On the mean nearest-neighbour distance and band gap of crystals that contain selenium

We calculated the mean nearest-neighbour distance and band gap of 7 crystals that contain selenium with PBEsol, using VASP, and the results are given below. The mean atomic mass needed no calculation beyond the formula.

| crystal | structure | mean atomic mass (u) | mean nearest-neighbour distance (Å) | band gap (eV) |
|---|---|---|---|---|
| BiSbSe4 | P-6m2 | 107.8 | 2.890 | 0.000 |
| CdSnTeSe | P3m1 | 109.4 | 2.774 | 0.000 |
| Ba2NbSnSe6 | P4/mmm | 96.0 | 2.768 | 0.000 |
| Hg3Se2S | P3m1 | 132.0 | 2.612 | 0.000 |
| Cd5HgSe3S3 | P3m1 | 91.3 | 2.571 | 0.293 |
| ZnHgSe2 | P3m1 | 106.0 | 2.503 | 0.000 |
| MgGa2Se2S2 | C2 | 55.1 | 2.348 | 2.216 |

For mean nearest-neighbour distance, the extremes were BiSbSe4 at 2.890 Å and MgGa2Se2S2 at 2.348 Å. As a tendency, crystals with a larger mean nearest-neighbour distance showed a smaller band gap. A counterexample was Cd5HgSe3S3 compared with ZnHgSe2. Its mean nearest-neighbour distance of 2.571 Å exceeded the 2.503 Å of ZnHgSe2, but its band gap of 0.293 eV was larger than the 0.000 eV of ZnHgSe2.